# Calculated minimum direct gap and effective hole mass for crystals that contain potassium

None of the numbers in this table were measured. They are the minimum direct gap and effective hole mass of 10 crystals that contain potassium, computed with PBE in SIESTA 5.4.2. Before these calculations, each structure was relaxed with another method, PBEsol.

```
crystal            minimum direct gap (eV)  hole mass (mₑ)
K5Br2Cl3 (Immm)                       4.87             1.9
KLiTaNbO6 (R3)                        2.64             1.8
KHf2BiO6 (I-42m)                      2.42             1.5
KLaZr2O6 (Amm2)                       3.49             1.4
KLaHf2O6 (I-42m)                      4.09             1.3
K2ScTlBr6 (Fm-3m)                     2.76             0.6
KSc2AgS4 (P2/m)                       1.32             0.5
RbKY2Cd2As4 (Cm)                      0.89             0.4
KSc2AgSe4 (P2/m)                      1.03             0.3
KSc2AgTe4 (P2/m)                      0.43             0.2
```

Of all the crystals in the table, K5Br2Cl3 has the largest minimum direct gap, at 4.87 eV, and KSc2AgTe4 has the smallest, at 0.43 eV. There is a general tendency in the table for a larger effective hole mass to go along with a larger minimum direct gap. One exception is KLiTaNbO6. Its effective hole mass of 1.8 mₑ is larger than the 1.3 mₑ of KLaHf2O6, but its minimum direct gap, at 2.64 eV, is smaller than that of KLaHf2O6, at 4.09 eV. Of the crystals in the table, 3 contain silver. Their mean minimum direct gap is 0.93 eV, against 3.02 eV for the others.